Results for cadmium-doped crystals: distance to the site's neighbours, change in volume per atom and substitution energy

Each row gives distance to the site's neighbours, change in volume per atom and substitution energy for one of 16 cadmium-doped crystals. The values come from MACE-MPA-0 calculations in MACE 0.3.16.

\begin{tabular}{lrrrrr}
\hline
crystal & crystal structure & defect & mean distance to neighbours (Å) & change in volume (\%) & substitution energy (eV) \\
\hline
Li7Sn2 & Cmmm & Cd-doped, cell of 36 atoms & 3.0809 & 1.274 & 1.194 \\
Ag & fcc & Cd-doped, cell of 27 atoms & 2.9606 & 0.559 & -0.210 \\
CuAgHgGeTe4 & I-4 & Cd-doped, cell of 40 atoms & 2.9089 & -0.048 & -0.545 \\
Zn2Al7 & P-31m & Cd-doped, cell of 27 atoms & 2.9029 & 1.791 & 0.416 \\
In2Ni3S2 & R-3m & Cd-doped, cell of 28 atoms & 2.8236 & 0.024 & 0.161 \\
Li3P & P6\_3/mmc & Cd-doped, +2\% biaxial strain in the (0001) plane, cell of 72 atoms & 2.7939 & 0.139 & 0.750 \\
Rh & fcc & Cd-doped, cell of 27 atoms & 2.7581 & 0.916 & 0.511 \\
ZrAl2 & P6\_3/mmc & Cd-doped, cell of 36 atoms & 2.6914 & 0.868 & 0.926 \\
Ga2In3As2P3 & R3m & Cd-doped, cell of 30 atoms & 2.6050 & -0.018 & 0.407 \\
AlIn3P4 & P-42m & Cd-doped, −2.4\% biaxial strain in the (001) plane, cell of 32 atoms & 2.5614 & 1.133 & 1.154 \\
GaInP2 & R3m & Cd-doped, cell of 32 atoms & 2.5486 & -0.196 & 0.184 \\
Li2TaNbO6 & R3 & Cd-doped, cell of 40 atoms & 2.3398 & 2.943 & 2.846 \\
ScAl2InO6 & R3 & Cd-doped, cell of 40 atoms & 2.2584 & 5.489 & 6.164 \\
GaN & wurtzite & Cd-doped, +4.5\% biaxial strain in the (0001) plane, cell of 36 atoms & 2.2442 & 0.614 & 1.869 \\
BaLaGaO4 & P2\_12\_12\_1 & Cd-doped, cell of 28 atoms & 2.2094 & 1.693 & 3.617 \\
In2Si2O7 & Fd-3m & Cd-doped, cell of 44 atoms & 2.1309 & 0.489 & 1.393 \\
\hline
\end{tabular}

Cd-doped Li7Sn2 has the largest distance to the site's neighbours in the table, at 3.0809 Å. Cd-doped In2Si2O7 has the smallest, at 2.1309 Å. The substitution energy and the distance to the site's neighbours tend to move in opposite directions in this table. An exception: Cd-doped Li7Sn2 has a higher substitution energy than Cd-doped GaInP2 (1.194 eV against 0.184 eV), yet its distance to the site's neighbours of 3.0809 Å is larger than the 2.5486 Å of Cd-doped GaInP2. Splitting the table, the 4 crystals that contain oxygen average 2.2346 Å in distance to the site's neighbours. The others average 2.7400 Å.